Calculations with PBE in Quantum ESPRESSO provided the refractive index and minimum optical phonon frequency of 8 crystals that contain antimony, which are presented in the following table.

| crystal | structure | long-wavelength refractive index | min. optical phonon at Γ (cm⁻¹) |
|---|---|---|---|
| TaFeSb | half-Heusler | 4.63 | 176.2 |
| TiCoSb | half-Heusler | 4.51 | 227.8 |
| CaMg2Sb2 | P-3m1 | 3.26 | 75.2 |
| B3SbAsP | P3m1 | 3.21 | 105.7 |
| TaSbO5 | Pm | 2.18 | 58.9 |
| PbSb2O6 | P-31m | 2.12 | 67.4 |
| Cs2AgSbCl6 | Fm-3m | 2.08 | 17.4 |
| BaSb2O6 | P-31m | 1.88 | 86.7 |

In the majority of cases, the crystals of higher minimum optical phonon frequency are also those of higher refractive index. An exception is BaSb2O6. Its minimum optical phonon frequency (86.7 cm⁻¹) is higher than that of TaSbO5 (58.9 cm⁻¹), yet its refractive index, 1.88, is lower than the 2.18 of TaSbO5. Of all entries, TiCoSb has the highest minimum optical phonon frequency and Cs2AgSbCl6 the lowest minimum optical phonon frequency, at 227.8 cm⁻¹ and 17.4 cm⁻¹ respectively.